**Films that contain selenium: calculated electron affinity, surface energy, band gap and ionisation energy**

The following table contains calculated values of the electron affinity, surface energy, band gap and ionisation energy for 18 films that contain selenium. The calculations were performed in Quantum ESPRESSO with PBEsol.

```json
[
  {"crystal": "Zn3Te2Se(100)", "crystal structure": "Imm2", "film": "4.2 Å", "electron affinity (eV)": 3.074, "surface energy (J/m²)": 0.3, "band gap (eV)": 2.4, "ionisation energy (eV)": 5.503},
  {"crystal": "MgZnSeS(11-20)", "crystal structure": "P3m1", "film": "4.0 Å", "electron affinity (eV)": 3.280, "surface energy (J/m²)": 0.4, "band gap (eV)": 3.1, "ionisation energy (eV)": 6.400},
  {"crystal": "Pb5SeS4(11-20)", "crystal structure": "R-3m", "film": "8.4 Å", "electron affinity (eV)": 3.428, "surface energy (J/m²)": 0.4, "band gap (eV)": 1.2, "ionisation energy (eV)": 4.625},
  {"crystal": "Mg2Zn2SeS3(11-20)", "crystal structure": "P3m1", "film": "9.8 Å", "electron affinity (eV)": 3.458, "surface energy (J/m²)": 0.5, "band gap (eV)": 2.5, "ionisation energy (eV)": 5.949},
  {"crystal": "MgZn3Se2S2(11-20)", "crystal structure": "P3m1", "film": "5.9 Å", "electron affinity (eV)": 3.472, "surface energy (J/m²)": 0.4, "band gap (eV)": 2.5, "ionisation energy (eV)": 6.010},
  {"crystal": "Zn5SeS4(11-20)", "crystal structure": "R3m", "film": "5.7 Å", "electron affinity (eV)": 3.523, "surface energy (J/m²)": 0.5, "band gap (eV)": 2.5, "ionisation energy (eV)": 6.026},
  {"crystal": "Mg2Zn3Se2S3(11-20)", "crystal structure": "R3m", "film": "7.9 Å", "electron affinity (eV)": 3.558, "surface energy (J/m²)": 0.4, "band gap (eV)": 2.6, "ionisation energy (eV)": 6.126},
  {"crystal": "Zn3SeS2(11-20)", "crystal structure": "R3m", "film": "7.7 Å", "electron affinity (eV)": 3.595, "surface energy (J/m²)": 0.4, "band gap (eV)": 2.4, "ionisation energy (eV)": 6.003},
  {"crystal": "In4CdP4Se(11-20)", "crystal structure": "R3m", "film": "4.2 Å", "electron affinity (eV)": 3.684, "surface energy (J/m²)": 0.5, "band gap (eV)": 1.7, "ionisation energy (eV)": 5.417},
  {"crystal": "Pb5TeSe4(110)", "crystal structure": "C2/m", "film": "8.2 Å", "electron affinity (eV)": 3.759, "surface energy (J/m²)": 0.4, "band gap (eV)": 0.9, "ionisation energy (eV)": 4.701},
  {"crystal": "Sn4PbSe5(100)", "crystal structure": "I4/mmm", "film": "8.5 Å", "electron affinity (eV)": 3.872, "surface energy (J/m²)": 0.3, "band gap (eV)": 0.7, "ionisation energy (eV)": 4.526},
  {"crystal": "Zn4CdSe4S(100)", "crystal structure": "Imm2", "film": "8.0 Å", "electron affinity (eV)": 3.938, "surface energy (J/m²)": 0.4, "band gap (eV)": 1.8, "ionisation energy (eV)": 5.776},
  {"crystal": "Pb3SeS2(10-10)", "crystal structure": "P-3m1", "film": "7.3 Å", "electron affinity (eV)": 4.188, "surface energy (J/m²)": 0.4, "band gap (eV)": 0.9, "ionisation energy (eV)": 5.125},
  {"crystal": "Ge4TeSeS2(010)", "crystal structure": "Cm", "film": "5.9 Å", "electron affinity (eV)": 4.236, "surface energy (J/m²)": 0.4, "band gap (eV)": 0.6, "ionisation energy (eV)": 4.819},
  {"crystal": "ZnCd2SeS2(010)", "crystal structure": "Imm2", "film": "18.2 Å", "electron affinity (eV)": 4.461, "surface energy (J/m²)": 0.4, "band gap (eV)": 1.3, "ionisation energy (eV)": 5.715},
  {"crystal": "InAgSe2(11-20)", "crystal structure": "P3m1", "film": "6.4 Å", "electron affinity (eV)": 4.577, "surface energy (J/m²)": 0.2, "band gap (eV)": 0.8, "ionisation energy (eV)": 5.340},
  {"crystal": "MgHg2SeS2(100)", "crystal structure": "I-4m2", "film": "8.4 Å", "electron affinity (eV)": 4.634, "surface energy (J/m²)": 0.3, "band gap (eV)": 1.0, "ionisation energy (eV)": 5.642},
  {"crystal": "CdSe(10-10)", "crystal structure": "wurtzite", "film": "18.7 Å", "electron affinity (eV)": 4.759, "surface energy (J/m²)": 0.3, "band gap (eV)": 0.9, "ionisation energy (eV)": 5.659}
]
```

The highest ionisation energy in the table belongs to MgZnSeS(11-20) (6.400 eV). The lowest belongs to Sn4PbSe5(100) (4.526 eV). The data indicate that band gap and ionisation energy tend to increase together. A larger band gap is mostly accompanied by a higher ionisation energy.

This does not hold for Pb5SeS4(11-20) and InAgSe2(11-20). The band gap is 1.2 eV for Pb5SeS4(11-20) and 0.8 eV for InAgSe2(11-20), whereas the ionisation energy is 4.625 eV for Pb5SeS4(11-20) and 5.340 eV for InAgSe2(11-20), so that the ionisation energy of Pb5SeS4(11-20) is lower. A mean ionisation energy of 4.744 eV is obtained for the 4 crystals that contain lead, against 5.742 eV for all others.